A table of mean nearest-neighbour distance, density and minimum direct gap for crystals that contain chlorine

Collected here are 8 crystals that contain chlorine together with their mean nearest-neighbour distance, density and minimum direct gap, as calculated in GPAW 26.7.0 with PBE+D3.

```
crystal           mean nearest-neighbour distance (Å)  density (g/cm³)  minimum direct gap (eV)
LaCl3 (Fm-3m)                                   3.074             4.55                     2.47
Na3I2Cl (P-3m1)                                 3.052             3.38                     3.43
NaCl (rock salt)                                2.819             2.17                     5.12
CdCl2 (R-3m)                                    2.655             4.02                     3.64
MgCl2 (R-3m)                                    2.514             2.33                     5.49
GaCuCl4 (P2/m)                                  2.409             3.55                     0.63
LiCl (wurtzite)                                 2.358             1.74                     6.05
CuCl (wurtzite)                                 2.306             4.25                     0.62
```

The density ranges from 1.74 g/cm³ for LiCl up to 4.55 g/cm³ for LaCl3. Crystals with a larger minimum direct gap tend to have a lower density. LaCl3 and GaCuCl4 provide a counterexample. The minimum direct gap of LaCl3 is larger (2.47 eV against 0.63 eV), but the density of LaCl3 is higher (4.55 g/cm³ against 3.55 g/cm³).